This table records the maximum zone-centre phonon frequency without LO shift, minimum optical phonon frequency and mean nearest-neighbour distance calculated for 11 crystals of three elements. VASP 6.6.1 was used with BEEF-vdW throughout.

| crystal | max. phonon at Γ, no LO shift (cm⁻¹) | min. optical phonon at Γ (cm⁻¹) | mean nearest-neighbour distance (Å) |
|---|---|---|---|
| RuSiO4 (Cmmm) | 843.2 | 123.59 | 1.827 |
| RuGeO4 (Cmmm) | 739.1 | 148.84 | 1.944 |
| CaZrN2 (R-3m) | 591.2 | 102.45 | 2.329 |
| Hf3CdN4 (Pm-3m) | 551.4 | 108.85 | 2.299 |
| Hf3CuN4 (Pm-3m) | 532.5 | 79.90 | 2.248 |
| Bi2SO2 (Pnnm) | 510.4 | 21.60 | 2.390 |
| P2SeO2 (I4/mmm) | 447.9 | −423.40 | 2.220 |
| In6As5N (P31m) | 440.1 | 43.70 | 2.487 |
| Y2Si2Se7 (C2/m) | 405.0 | −131.99 | 2.391 |
| FeCo2Pb (Heusler) | 189.4 | 142.97 | 2.663 |
| Ba3InO (Pm-3m) | 147.0 | 45.23 | 3.004 |

The mean nearest-neighbour distance ranged from 1.827 Å for RuSiO4 to 3.004 Å for Ba3InO. Where the mean nearest-neighbour distance was larger, the maximum zone-centre phonon frequency without LO shift was usually lower. The tendency did not hold for CaZrN2 and P2SeO2. CaZrN2 had a mean nearest-neighbour distance of 2.329 Å and a maximum zone-centre phonon frequency without LO shift of 591.2 cm⁻¹, while P2SeO2 had 2.220 Å and 447.9 cm⁻¹, so the larger mean nearest-neighbour distance came with the higher maximum zone-centre phonon frequency without LO shift. In the table of phonon frequencies, a negative value was used to record an imaginary frequency, which showed that the structure in this form was not stable.